# Point defects in crystals that contain silicon: defect formation energy, maximum shift of a host atom, outward shift of the neighbours and density of states near the Fermi level

This table holds calculated defect formation energy, maximum shift of a host atom, outward shift of the neighbours and density of states near the Fermi level for 11 point defects in crystals that contain silicon. The method is PBE, the unnamed program.

| crystal | crystal structure | defect | defect formation energy (eV) | max. shift of a host atom (Å) | mean outward shift of neighbours (Å) | DOS within 0.4 eV of the Fermi level (states/eV per atom) |
|---|---|---|---|---|---|---|
| Si3Ge3Sn2 | Pm | Sn-on-Si antisite (next to 1 Ge and 3 Sn), cell of 32 atoms | 0.4 | 0.2 | 0.18 | 0.12 |
| NiPtIr2Si4 | Pm | Ir-on-Pt antisite, cell of 32 atoms | 0.0 | 0.1 | -0.02 | 0.24 |
| PtSi | Pnma | Si-on-Pt antisite, cell of 32 atoms | 1.6 | 0.3 | 0.02 | 0.30 |
| Ni3PtSi4 | Pm | Ni vacancy (site 3 of 3), cell of 31 atoms | 1.8 | 0.1 | -0.03 | 0.31 |
| Ta3SiGe5 | C2 | Ta vacancy (next to 9 Ge and 1 Si), cell of 26 atoms | 2.2 | 0.2 | -0.06 | 0.34 |
| Nb3WSi8 | Immm | Nb vacancy (site 2 of 2), cell of 35 atoms | 4.8 | 0.1 | -0.04 | 0.41 |
| ZrTiSi2 | Pmn2_1 | Ti vacancy, cell of 31 atoms | 3.2 | 0.1 | -0.07 | 0.45 |
| Y2AlSi2 | Immm | Si vacancy, cell of 34 atoms | 1.9 | 0.0 | -0.01 | 0.46 |
| FeCoSi4 | R-3m | Co vacancy, cell of 23 atoms | 2.1 | 0.1 | 0.02 | 0.55 |
| La2FeCoSi2 | P-4m2 | Si-on-Fe antisite, cell of 24 atoms | 0.7 | 0.1 | 0.11 | 0.68 |
| LaNiSi | I4_1md | Ni vacancy, cell of 29 atoms | 1.4 | 0.2 | 0.16 | 0.81 |

As a rule, where the outward shift of the neighbours is larger, the defect formation energy is lower. Compare the Ni vacancy in LaNiSi with the Ir-on-Pt antisite in NiPtIr2Si4: outward shift of the neighbours 0.16 Å against -0.02 Å, defect formation energy 1.4 eV against 0.0 eV. The outward shift of the neighbours of the Ni vacancy in LaNiSi is larger, and still its defect formation energy is higher. The highest defect formation energy in the table belongs to the Nb vacancy in Nb3WSi8, 4.8 eV, the lowest to the Ir-on-Pt antisite in NiPtIr2Si4, 0.0 eV. All defects are neutral. Their energies assume that atoms are exchanged with the pure elements.